### Formation energy and elastic constant C44 across crystals that contain molybdenum

Each row is one of 11 crystals that contain molybdenum, with its calculated formation energy and elastic constant C44. The method was PET-OMAD-S, and the program was UPET 0.3.1.

```
crystal	structure	formation energy (eV/atom)	C44 (GPa)
NbMo4	R-3m	0.35	20.09
VMo	CsCl type	-0.13	32.96
TaNbMo2	Heusler	-0.14	40.36
VMoC	I-4m2	-0.26	74.74
Zr3Mo3Si2	R32	-0.36	87.73
TaNb2MoC2	P3m1	-0.48	49.86
TaMoN	P3m1	-0.65	104.70
Hf4Ta5MoSi6	P3	-0.67	58.76
TiMoCN	R3m	-0.87	193.99
HfMoN	P3m1	-0.89	67.90
HfTi2Mo3N6	P3m1	-1.11	197.13
```

Sort the rows by elastic constant C44, and the formation energy mostly falls. Zr3Mo3Si2 and Hf4Ta5MoSi6 go against this. Zr3Mo3Si2 has the higher elastic constant C44 (87.73 GPa against 58.76 GPa) but the higher formation energy (-0.36 eV/atom against -0.67 eV/atom). No crystal in the table exceeds NbMo4 in formation energy, at 0.35 eV/atom. None falls below HfTi2Mo3N6, at -1.11 eV/atom. Averaged over the 4 crystals that contain nitrogen, the formation energy is -0.88 eV/atom. Over all other crystals it is -0.24 eV/atom.